Calculations with SevenNet-0 in SevenNet 0.13.0 supply the bulk modulus, Young's modulus and density of 12 crystals of three elements, and the table collects the results.

| crystal | structure | bulk modulus (GPa) | Young's modulus (GPa) | density (g/cm³) |
|---|---|---|---|---|
| Y4PS3 | Pm-3m | 90.6 | 94.0 | 4.634 |
| Al3CuAg | P3m1 | 92.8 | 23.7 | 5.047 |
| Hf3VO8 | Cm | 147.9 | 121.8 | 6.998 |
| Zr2CO | R-3m | 196.5 | 214.0 | 6.853 |
| ZrNbO4 | Pmmm | 199.7 | 159.6 | 5.353 |
| NiRuSi4 | R-3m | 140.3 | 10.2 | 5.264 |
| ZrHf3Se8 | Amm2 | 95.0 | 48.0 | 7.388 |
| YTaO4 | P2_1 | 158.4 | 190.5 | 7.542 |
| MnCo2Ni | P3m1 | 243.1 | 222.7 | 9.079 |
| CoNi3Pt8 | Pm-3m | 211.3 | 62.5 | 15.653 |
| NiSiGe | P4/nmm | 123.4 | 58.9 | 6.026 |
| Cd4SeS3 | P-43m | 47.8 | 33.2 | 4.774 |

If we order the crystals by bulk modulus, we see that those with a higher bulk modulus mostly also have a higher density, though not in every case. Compare ZrNbO4 with ZrHf3Se8: ZrNbO4 has the higher bulk modulus, 199.7 GPa against 95.0 GPa, while its density of 5.353 g/cm³ is lower than the 7.388 g/cm³ of ZrHf3Se8. Of all the crystals in the table, CoNi3Pt8 has the highest density, at 15.653 g/cm³, whereas Y4PS3 has the lowest density, at 4.634 g/cm³.